Below are the effective electron mass and band gap of 9 crystals of four elements. They were calculated, not measured. The method was mTASK, and the program was VASP 6.6.1. Structures were not relaxed in this step. They had been relaxed beforehand with r2SCAN. Mean atomic masses come from the formulas alone. No calculation was needed for them.

```
crystal,structure,electron mass (mₑ),mean atomic mass (u),band gap (eV)
LiTa2AgS6,R3,0.5,66.9,1.2
LiZrAlPd,F-43m,1.1,57.9,1.4
Al3SbAsP,P3m1,0.3,51.4,1.5
Cd3TeSeS,Imm2,0.2,96.0,2.0
Al2InAsP2,I-4m2,0.3,50.9,2.8
Sc2AlIn2N5,R3m,0.6,41.7,2.8
Ga2TeSeS,Cc,0.5,75.6,3.1
AlAg2BS4,I-4,0.4,47.7,3.6
Sr2CdSe2F2,P-4m2,0.4,69.1,3.8
```

The largest band gap in the table belongs to Sr2CdSe2F2, with 3.8 eV. The smallest belongs to LiTa2AgS6, with 1.2 eV. Sorting the crystals by band gap does not put them in any clear order of effective electron mass.